For 6 crystals of space group P2 that contain selenium we have calculated the density and lattice parameter a with PBE+D3(BJ), using VASP, and the results are collected in the following table. Unlike the other columns, the mean atomic mass is not calculated but follows from the formula alone.

| crystal | density (g/cm³) | a (Å) | mean atomic mass (u) |
|---|---|---|---|
| SeS | 3.8 | 4.77 | 55.5 |
| ScTa2BiSe8 | 7.1 | 5.92 | 104.0 |
| Al2AsPSe4S4 | 3.3 | 5.91 | 50.3 |
| Ta2AlBiSe8 | 7.1 | 5.88 | 102.5 |
| Ta2GaBiSe8 | 7.2 | 5.88 | 106.0 |
| Ta2InBiSe8 | 7.4 | 5.86 | 109.8 |

Of all the crystals in the table, Ta2InBiSe8 has the highest density, 7.4 g/cm³, and Al2AsPSe4S4 the lowest, 3.3 g/cm³. On the whole, the mean atomic mass is higher where the density is higher. This is a tendency, not a strict law.